For 10 crystals of space group R3m, the formation energies are given in the following table. The values were obtained from calculations with PBE+D3(BJ) in SIESTA 5.4.2. Unlike the other values, the mean atomic mass is not a calculated result. It is taken from the formula.

```
crystal      formation energy (eV/atom)  mean atomic mass (u)
Mg2PCl                           −0.871                  28.8
Mg2AsCl                          −0.846                  39.7
Al2SeS                           −0.806                  41.2
Mg2SbCl                          −0.723                  51.5
GaInS2                           −0.656                  62.2
Mg2BiCl                          −0.627                  73.3
InSe                             −0.507                  96.9
GaInTeSe                         −0.362                  97.8
InBi3Te3Se3                      −0.338                 136.1
Ga5As4P                          −0.330                  67.9
```

The lowest formation energy in this set, −0.871 eV/atom, belongs to Mg2PCl, and the highest formation energy, −0.330 eV/atom, belongs to Ga5As4P. When the crystals are compared in pairs, the one with the higher mean atomic mass usually also has the higher formation energy.

Not all crystals follow the trend, as InSe and Ga5As4P show. The mean atomic mass is higher for InSe (96.9 u versus 67.9 u), but the formation energy of InSe, −0.507 eV/atom, is lower than that of Ga5As4P, −0.330 eV/atom. The series Mg2PCl −0.871 eV/atom, Mg2AsCl −0.846 eV/atom, Mg2SbCl −0.723 eV/atom, Mg2BiCl −0.627 eV/atom shows what happens when one element is moved down its group of the periodic table: the formation energy increases at every step. If only the 4 crystals that contain chlorine are considered, a mean formation energy of −0.767 eV/atom is obtained, compared with −0.500 eV/atom for the remaining crystals.